**Computed minimum direct gaps across crystals of two elements**

This table collects calculated minimum direct gaps for 6 crystals of two elements, obtained with GLLB-SC in GPAW 26.7.0. Before these calculations, all structures had been relaxed with PBEsol. Unlike the other columns, the mean atomic mass comes directly from the formula, not from the calculations.

```
crystal,mean atomic mass (u),minimum direct gap (eV)
Si2Ge (C2/m),43,1.464
RuS2 (Pa-3),55,1.945
In2Te3 (P6_1),122,1.597
Rb2O (antifluorite),62,5.738
Si7Ge5 (Cm),47,1.050
TiO2 (P2_1/c),27,4.273
```

The data give no sign of a clear connection between minimum direct gap and mean atomic mass. Of all entries, Rb2O has the largest minimum direct gap, 5.738 eV, and Si7Ge5 the smallest, 1.050 eV.